**Table of mean nearest-neighbour distance, density and longitudinal speed of sound for crystals that contain sodium**

Calculations with SevenNet-0 in SevenNet supplied the mean nearest-neighbour distance, density and longitudinal speed of sound of the 7 crystals that contain sodium shown in the table.

```
crystal        structure  mean nearest-neighbour distance (Å)  density (g/cm³)  longitudinal speed of sound (km/s)
NaBi2        cubic Laves                                 3.52              7.0                                 2.1
Na4GeO3               Cc                                 2.10              2.8                                 4.5
Ba2NaRuO6          Fm-3m                                 2.16              5.6                                 4.7
Rb3NaMg4F12        Im-3m                                 2.21              3.7                                 5.6
Na2V3MnO8             R3                                 1.96              3.8                                 6.0
Na4Ta3SbO12          P-1                                 2.08              6.5                                 6.0
NaLiAl2O4         C222_1                                 1.87              2.6                                 7.3
```

Of all entries, the highest longitudinal speed of sound belongs to NaLiAl2O4 (7.3 km/s) and the lowest longitudinal speed of sound to NaBi2 (2.1 km/s). In most pairs of crystals, the one whose mean nearest-neighbour distance is larger has the lower longitudinal speed of sound. One departure from the trend concerns Rb3NaMg4F12 and Na4GeO3. The mean nearest-neighbour distance is 2.21 Å for Rb3NaMg4F12 and 2.10 Å for Na4GeO3, while the longitudinal speed of sound is 5.6 km/s and 4.5 km/s respectively, so the longitudinal speed of sound of Rb3NaMg4F12 is higher.